For 9 crystals of space group R-3m, the Fermi velocity and lattice parameter a were calculated with MS2, using VASP. The results are collected in the following table.

```
crystal  mean Fermi velocity (×10⁵ m/s)  a (Å)
FeNi                              3.741   2.48
FePd                              4.175   2.69
AgRu                              3.771   2.71
PdPt                              3.672   2.75
AlRu                              4.755   2.84
Ag                               12.979   2.88
Hf2CN                             9.278   3.22
Zr2CN                             8.415   3.28
Ca2N                              4.690   3.62
```

Among the crystals of the table, Ag had the highest Fermi velocity, at 12.979 ×10⁵ m/s, and PdPt the lowest, at 3.672 ×10⁵ m/s. As a tendency, the Fermi velocity increased along with the lattice parameter a across the table. This did not hold for Ca2N and Ag. The lattice parameter a of Ca2N was larger (3.62 Å against 2.88 Å), while its Fermi velocity was lower (4.690 ×10⁵ m/s against 12.979 ×10⁵ m/s). For AlRu and Ag, the lattice parameter a was almost the same (2.84 Å and 2.88 Å), while the Fermi velocity was not (4.755 ×10⁵ m/s and 12.979 ×10⁵ m/s).